## Change in volume per atom and substitution energy of carbon-doped crystals

Listed here are 20 carbon-doped crystals with their change in volume per atom and substitution energy. The values come from calculations with MACE-MPA-0, run in MACE 0.3.16.

| crystal | crystal structure | defect | change in volume (%) | substitution energy (eV) |
|---|---|---|---|---|
| Al3BAs4 | P3m1 | C-doped, cell of 32 atoms | −3.77 | 1.4 |
| Ga3As2P | P3m1 | C-doped, +0.5% biaxial strain in the (0001) plane, cell of 24 atoms | −1.54 | 2.9 |
| GaB2As3 | P3m1 | C-doped, cell of 24 atoms | −0.67 | 2.0 |
| BaAl5O9 | P6_3/mmc | C-doped, cell of 30 atoms | −0.24 | 8.0 |
| RhB | NiAs type | C-doped, cell of 32 atoms | −0.12 | 2.3 |
| Zr3HfN4 | Pm-3m | C-doped, cell of 64 atoms | 0.16 | 1.2 |
| ZrN | NiAs type | C-doped, cell of 36 atoms | 0.28 | 1.7 |
| GaAl3N4 | Pm | C-doped, cell of 32 atoms | 0.30 | 3.3 |
| Zr5HfN6 | Pmmm | C-doped, cell of 24 atoms | 0.44 | 1.2 |
| Mg2SiSnN4 | I-4 | C-doped, cell of 32 atoms | 0.52 | 2.9 |
| Ta4N5 | I4/m | C-doped, cell of 36 atoms | 0.56 | 1.3 |
| Sc4AlInN6 | C2 | C-doped, cell of 48 atoms | 0.61 | 3.0 |
| ScAlGa4N6 | Cm | C-doped, cell of 36 atoms | 0.68 | 3.4 |
| Al2GaIn3N6 | Cm | C-doped, cell of 24 atoms | 0.80 | 2.6 |
| AlGa2N3 | P3m1 | C-doped, cell of 24 atoms | 0.95 | 3.2 |
| Sc3InN4 | P4/mmm | C-doped, cell of 32 atoms | 1.06 | 3.4 |
| SiGe5N8 | R-3m | C-doped, cell of 28 atoms | 1.06 | 2.5 |
| YSc2N3 | C2/m | C-doped, cell of 24 atoms | 1.06 | 3.4 |
| Sc5InN6 | Cmmm | C-doped, cell of 24 atoms | 1.20 | 3.0 |
| NaNO2 | Imm2 | C-doped, cell of 32 atoms | 3.52 | −1.7 |

Of the crystals listed, C-doped BaAl5O9 has the highest substitution energy, 8.0 eV, and C-doped NaNO2 the lowest, −1.7 eV. The substitution energy gives little guide to the change in volume per atom here. The 7 crystals that contain aluminium have a mean substitution energy of 3.6 eV. The others average 2.0 eV.